For each of 14 crystals of space group Fm-3m, the file records the formation energy, volume per atom and net spin moment per atom as calculated with PBE using VASP 6.6.1.

```
crystal	formation energy (eV/atom)	volume per atom (Å³)	net moment per atom (μB)
Sc6Ni16Os7	-0.21	14.11	0.000
Ti6Co8Ni8Si7	-0.66	11.89	0.000
Hf6Co16Si7	-0.69	12.53	0.000
V6Mn8Be15	-0.06	9.96	0.000
Cr8Ni12Sn3B6	-0.09	10.94	0.000
Sr2MgReO6	-2.46	12.67	0.096
Cr2Ni21B6	-0.21	9.82	0.237
KIn2MoF6	-2.11	19.38	0.300
ZrVF6	-3.31	17.18	0.375
K2MnAgF6	-2.35	16.22	0.400
Cs3CoF6	-2.41	21.93	0.400
Cr8Fe15C6	-0.01	9.85	0.877
Fe21Pt2C6	0.03	10.11	1.529
GaFe3	-0.10	11.93	1.533
```

The highest formation energy in the table belongs to Fe21Pt2C6 (0.03 eV/atom), and the lowest to ZrVF6 (-3.31 eV/atom). In most cases, the entries with a larger volume per atom are those with a lower formation energy. KIn2MoF6 and Sr2MgReO6 go against this tendency. The volume per atom of KIn2MoF6 is larger (19.38 Å³ compared with 12.67 Å³), but its formation energy, at -2.11 eV/atom, is higher than the -2.46 eV/atom of Sr2MgReO6. The 4 crystals that contain fluorine have a mean formation energy of -2.54 eV/atom. For the remaining entries the mean is -0.45 eV/atom.

With PBE, volumes generally come out slightly above measured values, and densities slightly below. The calculations say nothing about whether all of these crystals can be made. Some have only ever been proposed in theory.